Volume per atom and density of crystals that contain tungsten

Listed below are the volume per atom and density of 7 crystals that contain tungsten, as calculated using PBEsol and the CP2K code.

| crystal | structure | volume per atom (Å³) | density (g/cm³) |
|---|---|---|---|
| ReWS6 | P4/mmm | 24.49 | 4.767 |
| WMoO6 | P42_12 | 13.27 | 5.878 |
| WMoPb2O8 | I-4 | 15.21 | 7.482 |
| WAs2 | P6_222 | 16.18 | 11.416 |
| TaWCN | Cm | 10.45 | 15.523 |
| HfW2N3 | I4/mmm | 10.38 | 15.678 |
| W2C | Pbcn | 12.26 | 17.146 |

In general, a higher density is accompanied by a smaller volume per atom. One departure from the trend involves WAs2 and WMoO6: WAs2 has the higher density of the two (11.416 g/cm³ versus 5.878 g/cm³) but the larger volume per atom (16.18 Å³ versus 13.27 Å³).

Although WAs2 has the larger volume per atom, it is the denser of the two because its atoms are heavier on average, with a mean atomic mass of 111.2 u against 47.0 u for WMoO6. Since density is the mean atomic mass divided by the volume per atom, this accounts for the difference entirely. Among the crystals considered, ReWS6 has the largest volume per atom (24.49 Å³) and HfW2N3 the smallest (10.38 Å³).